The following data cover 9 films with (110) faces. Their density of states near the Fermi level, surface energy and work function were calculated with PBEsol, using Quantum ESPRESSO 7.5.

```
crystal       crystal structure    film  DOS within 0.2 eV of the Fermi level (states/eV per atom)  surface energy (J/m²)  work function (eV)
NiPt(110)                P4/mmm  17.1 Å                                                        1.5                  2.475                5.44
V(110)                      bcc  12.6 Å                                                        1.6                  2.707                4.86
AlRu(110)             CsCl type   8.4 Å                                                        0.9                  2.525                4.76
TiAlCo2(110)             P4/mmm   6.2 Å                                                        0.6                  2.100                4.70
Rh(110)                     fcc  10.7 Å                                                        1.6                  2.862                4.67
Al4Ni3(110)                C2/m  10.9 Å                                                        0.5                  1.717                4.34
TiAl(110)                P4/mmm  10.0 Å                                                        0.9                  1.810                4.11
MgAg(110)             CsCl type   9.3 Å                                                        0.3                  0.963                4.03
BaHg(110)             CsCl type  17.3 Å                                                        0.8                  0.497                2.57
```

At 2.862 J/m², the surface energy of Rh(110) is the highest in the table. The surface energy of BaHg(110), at 0.497 J/m², is the lowest. Where the density of states near the Fermi level is higher, the surface energy is generally higher too. Compare BaHg(110) with Al4Ni3(110): the density of states near the Fermi level is 0.8 states/eV per atom for BaHg(110) and 0.5 states/eV per atom for Al4Ni3(110), so higher for BaHg(110), whereas the surface energy of BaHg(110), 0.497 J/m², is lower than that of Al4Ni3(110), 1.717 J/m².